Computed density of states near the Fermi level and substitution energy of titanium-doped crystals

Using LDA in VASP 6.6.1, we computed the density of states near the Fermi level and substitution energy of 9 titanium-doped crystals. The table summarizes these results.

| crystal | crystal structure | defect | DOS within 0.4 eV of the Fermi level (states/eV per atom) | substitution energy (eV) |
|---|---|---|---|---|
| YSc2N3 | P-3m1 | Ti-doped, cell of 24 atoms | 0.09 | 0.2 |
| HfN | rock salt | Ti-doped, cell of 32 atoms | 0.28 | 0.2 |
| HfNbCN | R3m | Ti-doped, cell of 28 atoms | 0.31 | 0.3 |
| Sc2VN3 | P-3m1 | Ti-doped, cell of 24 atoms | 0.32 | -1.4 |
| Cr2CuSe4 | spinel | Ti-doped, cell of 28 atoms | 0.40 | -2.1 |
| TaNb3CN3 | P4mm | Ti-doped, cell of 32 atoms | 0.41 | -1.6 |
| TaVC2 | R-3m | Ti-doped, cell of 28 atoms | 0.41 | -0.9 |
| MoN | P6_3mc | Ti-doped, cell of 32 atoms | 0.42 | -2.4 |
| Cr5Te8 | C2/m | Ti-doped, cell of 26 atoms | 0.57 | -1.7 |

In most cases, the crystals with a higher density of states near the Fermi level have a lower substitution energy. Ti-doped HfNbCN and Ti-doped YSc2N3 run against this trend. Ti-doped HfNbCN has the higher density of states near the Fermi level (0.31 states/eV per atom against 0.09 states/eV per atom). Yet its substitution energy is higher (0.3 eV against 0.2 eV). Averaged over the 6 crystals that contain nitrogen, the density of states near the Fermi level is 0.30 states/eV per atom. The other crystals give a mean of 0.46 states/eV per atom. Ti-doped Cr5Te8 has the highest density of states near the Fermi level in the table, at 0.57 states/eV per atom. Ti-doped YSc2N3 has the lowest, at 0.09 states/eV per atom.

All defects are neutral, and their energies are given for exchange of atoms with the pure elements.